Data on crystals of space group Pmma: transverse speed of sound and entropy at 298 K

This table gives transverse speed of sound and entropy at 298 K for 6 crystals of space group Pmma. They were computed in VASP at the r2SCAN level.

| crystal | transverse speed of sound (km/s) | entropy at 298 K (J/(K·mol of atoms)) |
|---|---|---|
| SiGe | 4.01 | 25 |
| OsRe | 3.37 | 34 |
| ScTi | 3.09 | 32 |
| PtW | 2.78 | 36 |
| NbPt | 2.75 | 36 |
| TaPt | 2.32 | 39 |

At 39 J/(K·mol of atoms), the entropy at 298 K of TaPt is the highest in the table. The lowest is that of SiGe, at 25 J/(K·mol of atoms). Where the transverse speed of sound is higher, the entropy at 298 K is mostly lower.

The tendency does not hold for OsRe and ScTi. Although the transverse speed of sound of OsRe, 3.37 km/s, is higher than that of ScTi, 3.09 km/s, its entropy at 298 K of 34 J/(K·mol of atoms) is higher than the 32 J/(K·mol of atoms) of ScTi. Averaged over the 3 crystals that contain platinum, the entropy at 298 K is 37 J/(K·mol of atoms). For the rest it is 30 J/(K·mol of atoms).